### Crystals of space group P4/mcc, with calculated density and lattice parameter a

For 7 crystals of space group P4/mcc, the density and lattice parameter a given here were computed at the PBE level using GPAW 26.7.0. Unlike the other columns, the mean atomic mass is obtained from the formula rather than from the calculations. It is known that PBE usually overestimates volumes slightly. The calculated densities are therefore slightly too low.

```
crystal  density (g/cm³)   a (Å)  mean atomic mass (u)
Hf4AlGa             11.1  6.7736                   135
TaTe4                7.6  6.6285                   138
NbTe4                6.6  6.6055                   121
Nb4FeSi              7.8  6.1654                    76
Nb4CoP               8.1  6.1289                    77
TaSe4                7.1  5.9950                    99
TaS4                 5.4  5.5624                    62
```

A larger lattice parameter a usually goes with a higher mean atomic mass in this table. The trend does not hold for Nb4FeSi and TaSe4. Although the lattice parameter a of Nb4FeSi is larger (6.1654 Å compared with 5.9950 Å), its mean atomic mass of 76 u is lower than the 99 u of TaSe4. The lattice parameter a is largest for Hf4AlGa and smallest for TaS4, with values of 6.7736 Å and 5.5624 Å respectively. Replacing one element by the next one down its group raises the lattice parameter a at each step: TaS4 5.5624 Å, TaSe4 5.9950 Å, TaTe4 6.6285 Å.